## Crystals of space group R3m compared by mean nearest-neighbour distance, minimum direct gap and minimum optical phonon frequency

For 7 crystals of space group R3m, the mean nearest-neighbour distance, minimum direct gap and minimum optical phonon frequency were calculated in the unnamed code at the r2SCAN+D3(BJ) level and are listed below.

```
crystal,mean nearest-neighbour distance (Å),minimum direct gap (eV),min. optical phonon at Γ (cm⁻¹)
TiO2,1.9921,1.59,-262.9
Al2AsP,2.3889,2.59,67.9
MoS2,2.4004,1.80,289.4
MoSeS,2.4446,1.69,209.9
InS,2.5206,1.24,47.6
InSe,2.6435,0.83,40.5
InTe,2.8131,0.77,34.5
```

Of all entries, Al2AsP has the largest minimum direct gap at 2.59 eV, while InTe has the smallest at 0.77 eV. Crystals with a larger minimum direct gap mostly have a smaller mean nearest-neighbour distance, though not in every case. One exception: MoS2 has the larger minimum direct gap (1.80 eV against 1.59 eV for TiO2), yet its mean nearest-neighbour distance (2.4004 Å) is larger than that of TiO2 (1.9921 Å). Along the series InS 1.24 eV, InSe 0.83 eV, InTe 0.77 eV, one element moves down its group and the minimum direct gap falls at each step. Splitting the table, the 3 crystals that contain indium average 0.95 eV in minimum direct gap, while the remaining ones average 1.92 eV.

Negative entries in the phonon frequency table denote imaginary frequencies. Any such entry means the structure is not stable in this form.